PBE0@PBE calculations in GPAW 26.7.0 gave the minimum direct gaps listed here for 7 crystals of space group P3_221. The structures used here came from an earlier relaxation with PBEsol. The mean atomic mass came from the formula, not from the calculations.

```
crystal  mean atomic mass (u)  minimum direct gap (eV)
AlNO4                      17                    8.707
SiO2                       20                    8.743
AlPO4                      20                    8.475
AlAsO4                     28                    6.846
AlSbO4                     35                    5.318
AlBiO4                     50                    3.617
SnO2                       50                    4.019
```

Where the minimum direct gap was larger, the mean atomic mass was mostly lower. Against this tendency, SiO2 had a larger minimum direct gap than AlNO4 (8.743 eV and 8.707 eV) but a higher mean atomic mass (20 u and 17 u). In minimum direct gap, the table spanned 3.617 eV (AlBiO4) to 8.743 eV (SiO2). With one element moving down its group, as in AlNO4 8.707 eV, AlPO4 8.475 eV, AlAsO4 6.846 eV, AlSbO4 5.318 eV, AlBiO4 3.617 eV, the minimum direct gap fell every time.